Listed are 9 films with (100) faces with their surface energy and mean nearest-neighbour distance, as calculated with PET-OMAD-S in UPET.

| crystal | crystal structure | film | surface energy (J/m²) | mean nearest-neighbour distance (Å) |
|---|---|---|---|---|
| La2Bi(100) | I4/mmm | 4.6 Å | 0.61 | 3.285 |
| Al5Ga(100) | C2/m | 12.0 Å | 1.06 | 2.832 |
| Li2Bi2Se3S(100) | Imm2 | 8.4 Å | 0.32 | 2.686 |
| NbBiTe4(100) | Pmn2_1 | 3.8 Å | 0.26 | 2.665 |
| ZrSi(100) | Pnma | 10.4 Å | 2.37 | 2.570 |
| YSc5N6(100) | C2/m | 14.6 Å | 2.90 | 2.150 |
| WMoN2(100) | Pmm2 | 10.0 Å | 1.97 | 2.115 |
| HfO2(100) | P2_1/c | 5.0 Å | 1.64 | 1.982 |
| OsB2(100) | Pmmn | 8.6 Å | 2.72 | 1.888 |

Where the surface energy is higher, the mean nearest-neighbour distance is mostly smaller. Against this tendency, La2Bi(100) has a higher surface energy than NbBiTe4(100) (0.61 J/m² against 0.26 J/m²) and still a larger mean nearest-neighbour distance (3.285 Å against 2.665 Å). The surface energy is higher for ZrSi(100) (2.37 J/m²) than for HfO2(100) (1.64 J/m²), but the mean nearest-neighbour distance is larger for ZrSi(100) (2.570 Å) than for HfO2(100) (1.982 Å), so this pair is another exception. Separating the 3 crystals that contain bismuth gives a mean surface energy of 0.40 J/m² for them and 2.11 J/m² for the rest. YSc5N6(100) has the highest surface energy in the table, 2.90 J/m². The lowest surface energy, 0.26 J/m², belongs to NbBiTe4(100).